### Crystals of space group P-43m, calculated lattice parameter a, elastic constant C44 and transverse speed of sound

In the table, 15 crystals of space group P-43m are given with their lattice parameter a, elastic constant C44 and transverse speed of sound, which were obtained from PBEsol calculations in SIESTA.

| crystal | a (Å) | C44 (GPa) | transverse speed of sound (km/s) |
|---|---|---|---|
| Cs4SnS4 | 6.946 | 5.99 | 1.357 |
| In4Sb3P | 6.381 | 28.46 | 2.024 |
| ZnCd3Te4 | 6.366 | 19.87 | 1.583 |
| Ge3Sn5 | 6.264 | 33.87 | 2.235 |
| In4SbAs3 | 6.222 | 30.77 | 2.069 |
| NaLi4Ag3S4 | 5.978 | 18.79 | 2.230 |
| ZnCd3Se4 | 5.952 | 20.42 | 1.577 |
| Al4SbAs3 | 5.822 | 46.70 | 3.098 |
| Sn3As4 | 5.771 | 30.61 | 2.016 |
| ZnCd3S4 | 5.738 | 29.93 | 2.060 |
| Cu3AsSe4 | 5.564 | 23.75 | 1.780 |
| Si5Ge3 | 5.549 | 68.59 | 4.030 |
| Cu3PSe4 | 5.481 | 27.49 | 1.876 |
| Ge3As4 | 5.463 | 38.31 | 2.447 |
| Ge3C5 | 4.351 | 221.15 | 5.725 |

For Ge3C5, an elastic constant C44 of 221.15 GPa is calculated, which is the highest in the table. The lowest elastic constant C44 is that of Cs4SnS4, 5.99 GPa. Crystals with a higher elastic constant C44 tend to have a higher transverse speed of sound as well. This does not hold for every pair. Sn3As4 has a higher elastic constant C44 than NaLi4Ag3S4 (30.61 GPa against 18.79 GPa), but a lower transverse speed of sound (2.016 km/s against 2.230 km/s).